### Calculated Grüneisen parameter, heat capacity at 300 K, Poisson's ratio and linear thermal expansion coefficient at 300 K for crystals of two elements

Below are Grüneisen parameter, heat capacity at 300 K, Poisson's ratio and linear thermal expansion coefficient at 300 K of 11 crystals of two elements. All values come from PBEsol calculations in VASP.

```
crystal    structure  Grüneisen parameter at 300 K  isobaric heat capacity at 300 K (J/(K·mol of atoms))  Poisson's ratio  linear thermal expansion at 300 K (×10⁻⁶/K)
Ag3Au     Cu3Au type                          2.56                                                    25            0.377                                           16
HfMo2    cubic Laves                          1.43                                                    24            0.352                                            5
YAl2     cubic Laves                          1.47                                                    24            0.199                                           11
Ta3Nb          Fm-3m                          1.74                                                    25            0.359                                            7
Li3Ag     Cu3Au type                          1.25                                                    23            0.304                                           35
PtSn2       fluorite                          2.05                                                    25            0.386                                           12
ZnAu       CsCl type                          3.46                                                    26            0.420                                           21
WP           WC type                          1.53                                                    22            0.254                                            5
TaC          WC type                          2.01                                                    20            0.296                                            6
CaSi            Cmcm                          1.30                                                    23            0.210                                           13
MgTl       CsCl type                          1.96                                                    26            0.428                                           29
```

Where the Poisson's ratio is higher, the heat capacity at 300 K is mostly higher as well. An exception: the Poisson's ratio of TaC is higher than that of YAl2 (0.296 against 0.199), whereas its heat capacity at 300 K is lower (20 J/(K·mol of atoms) against 24 J/(K·mol of atoms)).